Listed here are the volume per atom, lattice parameter b, density of states near the Fermi level and lattice parameter c of 8 crystals of space group Cmmm that contain carbon. Each value was computed with r2SCAN in GPAW.

```
crystal	volume per atom (Å³)	b (Å)	DOS within 0.2 eV of the Fermi level (states/eV per atom)	c (Å)
ZrTa3C4	11.529	9.0393	0.3	3.19
HfTaNb2C4	11.484	9.0310	0.3	3.19
Ta3NbC4	11.142	8.9226	0.3	3.16
TiTa3C4	10.904	8.8744	0.3	3.14
NbAl3C4	10.103	8.6144	0.5	3.09
Ti4CN3	9.679	8.5269	0.4	3.01
NbV3C4	9.575	8.4879	0.5	3.01
NbSi3C4	9.236	8.3631	0.2	2.96
```

Most pairs of crystals follow one pattern. The one with the larger lattice parameter c also has the larger volume per atom. Of these crystals, 4 contain tantalum. Their mean lattice parameter c is 3.17 Å, against 3.02 Å for the others.